## Calculated density and lattice parameter c of crystals of space group I-42m that contain selenium

For 6 crystals of space group I-42m that contain selenium, the density and lattice parameter c listed here come from calculations with PBE+D3(BJ), carried out in CP2K. Unlike the other columns, the mean atomic mass needs no calculation of this kind, since it comes straight from the formula.

| crystal | mean atomic mass (u) | density (g/cm³) | c (Å) |
|---|---|---|---|
| In2CdSe4 | 93.99 | 5.49 | 11.807 |
| CdCu2SnSe4 | 84.26 | 5.71 | 11.469 |
| Cu2ZnSnSe4 | 78.38 | 5.63 | 11.395 |
| CaCu2SnSe4 | 75.22 | 4.88 | 10.953 |
| ZnCu2GeSe4 | 72.62 | 5.50 | 11.199 |
| Li3PSe4 | 45.96 | 3.48 | 10.093 |

The largest lattice parameter c in the table belongs to In2CdSe4, at 11.807 Å, while Li3PSe4 sits at the other end with 10.093 Å. As a rule, crystals with a larger lattice parameter c here also have a higher mean atomic mass, though the pattern is not without exceptions. The trend does not always hold. ZnCu2GeSe4 has a larger lattice parameter c than CaCu2SnSe4 (11.199 Å against 10.953 Å), yet its mean atomic mass is lower: 72.62 u compared with 75.22 u.